# Longitudinal speed of sound, transverse speed of sound, elastic constant C33 and elastic constant C13 across a set of crystals that contain nitrogen

This section collects the longitudinal speed of sound, transverse speed of sound, elastic constant C33 and elastic constant C13 of 14 crystals that contain nitrogen. Every value was obtained from PET-OMAD-S calculations carried out in UPET 0.3.1.

| crystal | structure | longitudinal speed of sound (km/s) | transverse speed of sound (km/s) | C33 (GPa) | C13 (GPa) |
|---|---|---|---|---|---|
| Ga2InAs2N | P3m1 | 4.229 | 2.0 | 161.67 | 46.6 |
| Al3In3P2N4 | P3m1 | 6.063 | 3.0 | 214.82 | 79.4 |
| Ti3AlN4 | P3m1 | 8.654 | 4.4 | 265.92 | 159.4 |
| Zr3Si3N8 | P31c | 7.020 | 3.0 | 272.66 | 104.3 |
| MgSiN2 | P3m1 | 9.387 | 5.3 | 320.80 | 69.2 |
| Zr4NbN5 | R-3m | 7.518 | 4.2 | 372.32 | 196.0 |
| GaInN2 | R-3m | 6.255 | 3.3 | 388.81 | 99.2 |
| Ti2MoCN2 | P3m1 | 8.287 | 4.6 | 409.77 | 199.1 |
| ZrHf2C2N | P-3m1 | 6.395 | 3.8 | 418.96 | 140.9 |
| Ti2NbCN2 | P3m1 | 8.656 | 5.0 | 443.09 | 177.7 |
| HfN | NiAs type | 5.663 | 3.3 | 485.16 | 124.1 |
| ZrTaNb2N4 | P-6m2 | 7.018 | 4.0 | 490.58 | 177.9 |
| HfTi2N3 | I4/mmm | 7.242 | 4.2 | 520.41 | 96.7 |
| TaV5N6 | P-62m | 8.295 | 4.8 | 650.57 | 168.2 |

The longitudinal speed of sound and the transverse speed of sound broadly rise together. Where the longitudinal speed of sound is higher, the transverse speed of sound is usually higher too. Comparing Zr3Si3N8 with GaInN2 shows a departure from the tendency: Zr3Si3N8 has the higher longitudinal speed of sound (7.020 km/s versus 6.255 km/s) but the lower transverse speed of sound (3.0 km/s versus 3.3 km/s). For the 3 crystals that contain indium, the transverse speed of sound averages 2.8 km/s. The remaining entries average 4.2 km/s. The transverse speed of sound ranges from 2.0 km/s for Ga2InAs2N to 5.3 km/s for MgSiN2.